### Computed density, formation energy, maximum atomic spin moment and mean nearest-neighbour distance for crystals of space group P2_13

For 6 crystals of space group P2_13, the density, formation energy, maximum atomic spin moment and mean nearest-neighbour distance were calculated with PBEsol using Quantum ESPRESSO, and the results are collected below.

| crystal | density (g/cm³) | formation energy (eV/atom) | max. spin moment of an atom (μB) | mean nearest-neighbour distance (Å) |
|---|---|---|---|---|
| LiMnF3 | 3.489 | -2.521 | 4.16 | 1.96 |
| LiFeF3 | 3.710 | -2.252 | 3.40 | 1.96 |
| CrGe | 7.967 | -0.051 | 0.75 | 2.38 |
| MnGe | 8.248 | -0.191 | 1.97 | 2.39 |
| MnSn | 8.781 | 0.124 | 2.40 | 2.62 |
| MnPb | 11.140 | 0.526 | 3.30 | 2.81 |

- Across the table, a higher formation energy and a higher density generally occur together.
- The trend does not hold for CrGe and MnGe, among others: CrGe has the higher formation energy of the two (-0.051 eV/atom against -0.191 eV/atom) but a lower density (7.967 g/cm³ against 8.248 g/cm³).
- Down the group, the formation energy values climb without interruption: MnGe -0.191 eV/atom, MnSn 0.124 eV/atom, MnPb 0.526 eV/atom.